This table holds calculated formation energy and median optical transition energy for 10 crystals that contain lanthanum. The method is r2SCAN, and the program is VASP. Mean atomic mass is given for reference. It is determined by the formula, not computed.

```
crystal,structure,formation energy (eV/atom),median optical transition energy (eV),mean atomic mass (u)
LaScAl2O6,P-3m1,-3.42,9.7,33.4
LaYAl2O6,P-3m1,-3.47,10.6,37.8
LaYAl2O6,P4/mmm,-3.63,9.4,37.8
LaAlO3,cubic perovskite,-3.68,9.5,42.8
LaLuAl2O6,P-3m1,-3.50,10.6,46.4
La2AlGaO6,R-3,-3.35,9.4,47.1
LaAl2BiO6,P-3m1,-2.74,8.4,49.8
La2AlInO6,R-3,-3.22,9.0,51.6
LaSO,Cmce,-2.95,7.3,62.3
LaSeO,Cmce,-2.88,5.8,78.0
```

Crystals with a higher median optical transition energy mostly have a lower mean atomic mass. LaLuAl2O6 and LaYAl2O6 (P4/mmm) go against this. LaLuAl2O6 has the higher median optical transition energy, 10.6 eV to 9.4 eV, while its mean atomic mass of 46.4 u is higher than the 37.8 u of LaYAl2O6 (P4/mmm).